Calculated volume per atom, minimum direct gap and density of crystals that contain thallium

These are calculated values, not measured ones: volume per atom, minimum direct gap and density for 17 crystals that contain thallium, computed with PBE using VASP. The mean atomic mass is not a calculated result. It follows directly from the chemical formula.

```
crystal     structure  mean atomic mass (u)  volume per atom (Å³)  minimum direct gap (eV)  density (g/cm³)
TlI         rock salt                   166                 45.23                      2.2             6.08
LuTlTe2          R-3m                   159                 34.22                      1.5             7.70
TlSe           I4/mcm                   142                 30.45                      0.7             7.73
TiTl2CdTe4      I-42m                   135                 33.57                      1.1             6.67
TlGeI3         P2_1/m                   132                 42.24                      2.1             5.17
TlAgSe           Pnma                   130                 25.39                      0.6             8.53
Tl9Sb2AsS9       P3m1                   116                 30.08                      1.5             6.43
TlPt2S3         P-3m1                   115                 23.37                      1.0             8.18
GaTlSe2          I222                   108                 27.57                      0.6             6.51
TaTlS3           Pnma                    96                 24.50                      0.6             6.53
Cs2TlBiCl6      Fm-3m                    89                 38.80                      2.2             3.82
CsTlPb2F6          R3                    87                 22.53                      4.0             6.38
Cs2InTlF6       Fm-3m                    70                 22.31                      4.5             5.20
KTlO2            R-3m                    69                 16.45                      1.0             6.95
TlIO4           F-43m                    66                 24.70                      2.6             4.43
Mg2InTlH6      P4/mmm                    37                 12.97                      2.1             4.79
Be2TlBO3F2        R32                    35                 13.17                      4.9             4.47
```

A close match in density does not mean a close minimum direct gap. Tl9Sb2AsS9 and CsTlPb2F6 have 6.43 g/cm³ and 6.38 g/cm³, but 1.5 eV and 4.0 eV. There is a tendency for the minimum direct gap to be smaller where the density is higher. LuTlTe2 has a higher density than GaTlSe2 (7.70 g/cm³ vs. 6.51 g/cm³), yet the minimum direct gap of LuTlTe2 is larger: 1.5 eV vs. 0.6 eV. For the 3 crystals that contain fluorine, the mean minimum direct gap comes to 4.5 eV, compared with 1.4 eV for all other entries.